**Crystals that contain indium: calculated Young's modulus, volume per atom, band gap and formation energy**

The following table summarizes calculated Young's modulus, volume per atom, band gap and formation energy for 8 crystals that contain indium. The calculations employed PBEsol as implemented in VASP.

```
crystal             Young's modulus (GPa)  volume per atom (Å³)  band gap (eV)  formation energy (eV/atom)
In2BSb2P (I-4m2)                       76                 25.48            0.0                      0.2082
AlIn2Sb3 (P-3m1)                       35                 26.03            0.0                      0.0125
Al2Ga2InSb5 (Imm2)                     70                 30.03            0.3                     -0.0951
Ga2InB2P5 (I-4m2)                     158                 17.20            0.4                     -0.1121
In3Ni2Cu (Cmmm)                       123                 17.14            0.0                     -0.1702
Al3GaInAs5 (Imm2)                      94                 23.86            0.9                     -0.3498
AlInS2 (C2/c)                          30                 23.23            0.4                     -0.7985
Sc3InO (Pm-3m)                        173                 17.00            0.0                     -1.5928
```

In general, the Young's modulus is lower where the volume per atom is larger, although the relation is not strict. This tendency is not without exceptions. Although In2BSb2P has the larger volume per atom (25.48 Å³ against 23.23 Å³ for AlInS2), its Young's modulus of 76 GPa is higher than that of AlInS2, 30 GPa. The 4 crystals that contain aluminium have a mean Young's modulus of 57 GPa, compared with 132 GPa for the remaining entries. Calculations of this sort leave open whether all the crystals can be produced, as some of them have not been realised beyond theory.